We ran LDA calculations in Quantum ESPRESSO 7.5 for 15 crystals of space group P3m1 that contain phosphorus, and the table shows the resulting minimum direct gaps. The structures used here were relaxed beforehand with PBEsol. Unlike the other columns, the mean atomic mass is worked out from the formula alone.

| crystal | minimum direct gap (eV) | mean atomic mass (u) |
|---|---|---|
| AlIn3AsP3 | 0.43 | 67.41 |
| Al2GaSbP2 | 0.49 | 51.23 |
| Ga2InP3 | 0.52 | 57.86 |
| GaInP2 | 0.56 | 61.62 |
| Al3BAs2P2 | 0.59 | 37.94 |
| Ga3As2P | 0.61 | 65.00 |
| AlGa2As2P | 0.82 | 57.87 |
| AlGa3AsP3 | 0.93 | 50.50 |
| AlGaInP3 | 0.96 | 50.74 |
| GaBP2 | 1.00 | 35.62 |
| Al2GaAs2P | 1.20 | 50.75 |
| Al3GaAs2P2 | 1.21 | 45.31 |
| Al2BP3 | 1.21 | 26.28 |
| Al2GaP3 | 1.92 | 36.10 |
| Al3AsP2 | 2.28 | 36.30 |

- Crystals with a higher mean atomic mass tend to have a smaller minimum direct gap, though not in every case.
- The trend does not hold for Ga3As2P and Al2GaSbP2. Ga3As2P has a higher mean atomic mass than Al2GaSbP2 (65.00 u and 51.23 u). Its minimum direct gap of 0.61 eV is still larger than the 0.49 eV of Al2GaSbP2.
- The mean minimum direct gap is 0.62 eV for the 4 crystals that contain indium and 1.11 eV for all the others.
- For GaBP2 and Al3AsP2 the mean atomic mass is almost the same (35.62 u versus 36.30 u), yet the minimum direct gap of GaBP2 is 1.00 eV and that of Al3AsP2 is 2.28 eV.